Here you find 6 rubidium-doped crystals with their density of states near the Fermi level, change in volume per atom and distance to the site's neighbours, each calculated with PBEsol in VASP 6.6.1.

| crystal | crystal structure | defect | DOS within 0.4 eV of the Fermi level (states/eV per atom) | change in volume (%) | mean distance to neighbours (Å) |
|---|---|---|---|---|---|
| CsO2 | I4/mmm | Rb-doped, cell of 24 atoms | 1.43 | -1.901 | 2.990 |
| BaSrSi4 | P2/m | Rb-doped, cell of 24 atoms | 0.29 | 0.701 | 3.264 |
| BaRh2 | cubic Laves | Rb-doped, cell of 24 atoms | 1.49 | 0.155 | 3.282 |
| CsFe2SiAs | I4mm | Rb-doped, cell of 25 atoms | 0.80 | -0.886 | 3.584 |
| BaIr2P2 | I4/mmm | Rb-doped, cell of 25 atoms | 0.43 | 0.774 | 3.610 |
| KNi2Se2 | I4/mmm | Rb-doped, cell of 25 atoms | 1.05 | 1.228 | 3.624 |

The distance to the site's neighbours is largest for Rb-doped KNi2Se2, at 3.624 Å, and smallest for Rb-doped CsO2, at 2.990 Å. As the change in volume per atom rises, the distance to the site's neighbours tends to rise too. Compare Rb-doped BaSrSi4 and Rb-doped CsFe2SiAs: the change in volume per atom is 0.701 % for Rb-doped BaSrSi4 and -0.886 % for Rb-doped CsFe2SiAs, while the distance to the site's neighbours is 3.264 Å and 3.584 Å. So Rb-doped BaSrSi4 has the larger change in volume per atom but a smaller distance to the site's neighbours.